Crystals that contain silicon: effective electron mass, band gap and mean nearest-neighbour distance

Calculated with r2SCAN in the unnamed plane-wave code, the effective electron mass, band gap and mean nearest-neighbour distance of 8 crystals that contain silicon are summarized in the following table. Unlike the other columns, the mean atomic mass is obtained from the formula rather than from the calculations.

| crystal | structure | electron mass (mₑ) | mean atomic mass (u) | band gap (eV) | mean nearest-neighbour distance (Å) |
|---|---|---|---|---|---|
| HfSi3C4 | P3m1 | 0.812 | 38.8 | 1.4 | 1.9215 |
| La2CdSiO6 | R-3 | 0.768 | 51.4 | 4.4 | 1.9675 |
| HfSiO4 | P-6m2 | 0.654 | 45.1 | 5.3 | 1.6938 |
| SiO2 | I4/mmm | 0.614 | 20.0 | 6.1 | 1.6030 |
| MgSiSbAs | P-4 | 0.517 | 62.3 | 1.3 | 2.5135 |
| Si4SnC5 | R3m | 0.393 | 29.1 | 1.4 | 1.8989 |
| Si4PbC5 | I-4m2 | 0.319 | 38.0 | 1.2 | 1.9332 |
| Zn4SiGeO8 | I-4 | 0.317 | 35.0 | 3.0 | 1.7707 |

Among the crystals listed, the largest band gap is found for SiO2, at 6.1 eV, while Si4PbC5 has the smallest, at 1.2 eV. Across the table, band gap and mean nearest-neighbour distance broadly move in opposite directions. Exceptions do occur. La2CdSiO6 has a larger band gap than Si4SnC5 (4.4 eV against 1.4 eV), yet its mean nearest-neighbour distance is larger (1.9675 Å against 1.8989 Å). Of the crystals in the table, 4 contain oxygen. Their mean band gap is 4.7 eV, whereas that of the others is 1.3 eV. Not all of these crystals are necessarily accessible, since calculations of this kind do not address whether they can be made, and some exist only on paper.